Computed heat capacity at 300 K, volume per atom and elastic constant C33 for crystals of space group P-3m1

Using VASP at the PBEsol level, we calculated the heat capacity at 300 K, volume per atom and elastic constant C33 of 16 crystals of space group P-3m1. The table summarizes the results.

```
crystal   isobaric heat capacity at 300 K (J/(K·mol of atoms))  volume per atom (Å³)  C33 (GPa)
CdPb2Te3                                                    26                 31.18       65.9
Pb3TeSe2                                                    25                 30.00       71.7
Cs2PtC2                                                     21                 28.22      293.3
SnPb2Se3                                                    25                 27.56       78.3
Rb2PtC2                                                     21                 25.73      326.8
SrCd2As2                                                    25                 25.07       84.3
SnPb2S3                                                     25                 25.02       86.5
BaMg2P2                                                     23                 24.49      104.9
K2PtC2                                                      21                 23.44      363.1
SrZn2As2                                                    24                 21.88      108.0
AlIn2As3                                                    25                 21.13       96.1
Si3Ge                                                       21                 20.62      200.7
SrZn2P2                                                     23                 19.93      131.4
Bi2SO2                                                      24                 18.20      160.0
TaMoC2                                                      20                 10.89      678.6
MgZn2O3                                                     21                  9.61      311.7
```

In most cases, the elastic constant C33 is lower where the heat capacity at 300 K is higher. Bi2SO2 departs from this trend: its heat capacity at 300 K of 24 J/(K·mol of atoms) exceeds the 23 J/(K·mol of atoms) of BaMg2P2, yet its elastic constant C33 of 160.0 GPa is higher than the 104.9 GPa of BaMg2P2. A mean elastic constant C33 of 415.5 GPa is found for the 4 crystals that contain carbon, against 125.0 GPa for all others.